Calculated ionisation energy, surface energy, band gap and electron affinity of films that contain chlorine

The table lists the ionisation energy, surface energy, band gap and electron affinity of 10 films that contain chlorine, calculated with PBEsol in Quantum ESPRESSO 7.5.

| crystal | crystal structure | film | ionisation energy (eV) | surface energy (J/m²) | band gap (eV) | electron affinity (eV) |
|---|---|---|---|---|---|---|
| CuCl(10-10) | wurtzite | 12.9 Å | 5.370 | -0.1 | 1.12 | 4.25 |
| Cs2GeCl6(111) | Fm-3m | 5.9 Å | 6.559 | 0.1 | 2.47 | 4.09 |
| SrCaPCl(110) | P4/mmm | 15.2 Å | 3.321 | 0.3 | 0.48 | 2.85 |
| Li3AgPCl(11-20) | R3m | 7.1 Å | 4.444 | 0.3 | 1.78 | 2.66 |
| NaClO4(001) | Cmcm | 14.2 Å | 7.612 | 0.1 | 5.56 | 2.05 |
| BaCSNCl(010) | P2_1/m | 9.2 Å | 5.726 | 0.3 | 3.96 | 1.76 |
| CaCl2(110) | fluorite | 7.0 Å | 5.992 | 0.3 | 4.29 | 1.70 |
| K5Br2Cl3(11-20) | R-3m | 6.8 Å | 5.516 | 0.3 | 3.93 | 1.58 |
| Na2HCl(11-20) | R-3m | 7.4 Å | 4.784 | 0.3 | 3.32 | 1.46 |
| RbK5Cl6(010) | C2/m | 20.0 Å | 5.844 | 0.3 | 4.42 | 1.43 |

The largest band gap in the table belongs to NaClO4(001) (5.56 eV), the smallest band gap to SrCaPCl(110) (0.48 eV). In most cases, the larger the band gap, the higher the ionisation energy. Compared with Cs2GeCl6(111), BaCSNCl(010) has a larger band gap (3.96 eV versus 2.47 eV) and yet a lower ionisation energy (5.726 eV versus 6.559 eV).